### Crystals that contain zirconium: densities of states near the Fermi level

Values of densities of states near the Fermi level for 18 crystals that contain zirconium are given below. They were calculated with VASP at the r2SCAN level. All structures had first been relaxed using PBE. Unlike the other columns, the mean atomic mass follows directly from the formula.

\begin{tabular}{lrr}
\hline
crystal & DOS within 0.2 eV of the Fermi level (states/eV per atom) & mean atomic mass (u) \\
\hline
BaZrAl4Au4 (P4mm) & 0.472 & 112.44 \\
ZrTe (NiAs type) & 0.370 & 109.41 \\
Ba2Zr2Te3Se3 (P-6m2) & 0.267 & 107.68 \\
Zr2Cd (I4/mmm) & 0.850 & 98.29 \\
ZrTa2WC4 (Cmmm) & 0.284 & 85.63 \\
Zr2SiGe (P2\_1/m) & 0.238 & 70.79 \\
Zr3Ti3In2C2 (P-4m2) & 0.602 & 67.09 \\
Zr2HfCN2 (I4mm) & 0.250 & 66.83 \\
Zr2InS3 (P-3m1) & 0.452 & 65.57 \\
ZrHfSi4 (F222) & 0.294 & 63.68 \\
ZrS (NiAs type) & 0.392 & 61.64 \\
ZrSi (Cmcm) & 0.261 & 59.65 \\
Zr2NbN3 (I4/mmm) & 0.391 & 52.90 \\
ZrTiSi2 (Pmn2\_1) & 0.266 & 48.82 \\
Sr2ZrRuO6 (I4/m) & 0.273 & 46.35 \\
ZrHfH4 (C2/m) & 0.178 & 45.62 \\
ZrVC2 (R-3m) & 0.437 & 41.55 \\
ZrTi3N4 (R-3m) & 0.397 & 36.36 \\
\hline
\end{tabular}

Of all crystals listed, Zr2Cd has the highest density of states near the Fermi level (0.850 states/eV per atom) and ZrHfH4 the lowest (0.178 states/eV per atom). We find no clear trend of the mean atomic mass with the density of states near the Fermi level in this set. The density of states near the Fermi level is 0.267 states/eV per atom for Ba2Zr2Te3Se3 and 0.266 states/eV per atom for ZrTiSi2, almost equal. The mean atomic mass, however, is 107.68 u and 48.82 u.